**Crystals that contain beryllium and their Debye temperature, static permittivity and density**

We ran PBE calculations in VASP for 6 crystals that contain beryllium. The table shows the resulting Debye temperature, static permittivity and density.

| crystal | structure | elastic Debye temperature (K) | static relative permittivity | density (g/cm³) |
|---|---|---|---|---|
| Zn2Be2SeS3 | P3m1 | 408 | 9 | 3.715 |
| Zn6BeCdS8 | P-42m | 348 | 9 | 3.992 |
| ZnBeCdS3 | P3m1 | 328 | 10 | 3.912 |
| Zn2Be2TeSe3 | Pmm2 | 315 | 10 | 4.908 |
| LiBeP | P4/nmm | 651 | 15 | 2.000 |
| LiBeAs | P6_3/mmc | 436 | 23 | 3.207 |

Crystals with a higher density tend to have a lower Debye temperature. The trend is not strict. For Zn6BeCdS8 the density is 3.992 g/cm³, for ZnBeCdS3 it is 3.912 g/cm³. So Zn6BeCdS8 has the higher density. But the Debye temperature of Zn6BeCdS8 (348 K) is higher than that of ZnBeCdS3 (328 K). The density spans from 2.000 g/cm³ for LiBeP to 4.908 g/cm³ for Zn2Be2TeSe3.

Keep in mind that some of these crystals exist only on paper. Calculations like these cannot tell whether all of them can be made.